### Films with (11-20) faces: calculated surface energy and mean nearest-neighbour distance

The table lists the surface energy and mean nearest-neighbour distance of 12 films with (11-20) faces, calculated with r2SCAN in VASP 6.6.1.

| crystal | crystal structure | film | surface energy (J/m²) | mean nearest-neighbour distance (Å) |
|---|---|---|---|---|
| MgZnO2(11-20) | R3m | 8.1 Å | 1.4 | 1.9163 |
| B3AsP2(11-20) | P3m1 | 6.5 Å | 1.8 | 1.9313 |
| TiTaC(11-20) | P3m1 | 4.6 Å | 3.1 | 2.0476 |
| ZrVC2(11-20) | R-3m | 4.7 Å | 3.1 | 2.0778 |
| HfMoN2(11-20) | P-6m2 | 4.4 Å | 2.5 | 2.0978 |
| MgS2(11-20) | R-3m | 3.9 Å | 0.5 | 2.1970 |
| AlInAsP(11-20) | P3m1 | 8.2 Å | 0.7 | 2.4087 |
| CdHgS2(11-20) | R3m | 8.3 Å | 0.3 | 2.4865 |
| HgSe(11-20) | wurtzite | 6.6 Å | 0.2 | 2.6197 |
| KInS2(11-20) | R-3m | 5.8 Å | 0.4 | 2.6626 |
| CdPbTeSe(11-20) | R3m | 4.3 Å | 0.2 | 2.6995 |
| Pb5Se2S3(11-20) | R-3m | 6.3 Å | 0.6 | 2.7563 |

As a tendency, the surface energy is lower for the crystals with a larger mean nearest-neighbour distance. ZrVC2(11-20) and MgZnO2(11-20) run against this tendency. The mean nearest-neighbour distance is 2.0778 Å for ZrVC2(11-20) and 1.9163 Å for MgZnO2(11-20), but the surface energy of ZrVC2(11-20), 3.1 J/m², is higher than that of MgZnO2(11-20), 1.4 J/m². The mean surface energy is 0.3 J/m² for the 3 crystals that contain selenium and 1.5 J/m² for all others.